### Crystals that contain zirconium: elastic constant C11 and formation energy

Here we compare 14 crystals that contain zirconium. For each, the table gives the elastic constant C11 and formation energy. These were calculated with MACE-MPA-0+D3(BJ), using MACE.

| crystal | structure | C11 (GPa) | formation energy (eV/atom) |
|---|---|---|---|
| SrZrO3 | cubic perovskite | 332 | -3.433 |
| Zr5SiN8 | R-3m | 318 | -1.384 |
| ZrAl2PbO6 | P4/mmm | 316 | -2.712 |
| NaLaZr2O6 | P4/mmm | 306 | -3.314 |
| Ce3ZrO8 | P4/mmm | 281 | -3.627 |
| Ba2ZrPdO6 | Fm-3m | 255 | -2.531 |
| Sr2ZrHfO6 | P4/m | 244 | -3.555 |
| ZrGeO4 | P-42_1m | 242 | -2.620 |
| Ca2ZrPbO6 | P4/mmm | 232 | -2.492 |
| ZrPtS4 | P-3m1 | 157 | -1.022 |
| ZrTiSe2S2 | P3m1 | 130 | -1.371 |
| ZrHf2Se5S | P3m1 | 117 | -1.418 |
| Zr2Hf3Se10 | P-3m1 | 112 | -1.368 |
| ZrCdAu6S6 | R3 | 47 | -0.258 |

The formation energy and the elastic constant C11 tend to move in opposite directions. A higher formation energy mostly comes with a lower elastic constant C11. Zr5SiN8 and Sr2ZrHfO6 do not fit the tendency. Zr5SiN8 has a higher formation energy (-1.384 eV/atom, against -3.555 eV/atom for Sr2ZrHfO6). Its elastic constant C11 is higher all the same (318 GPa, against 244 GPa).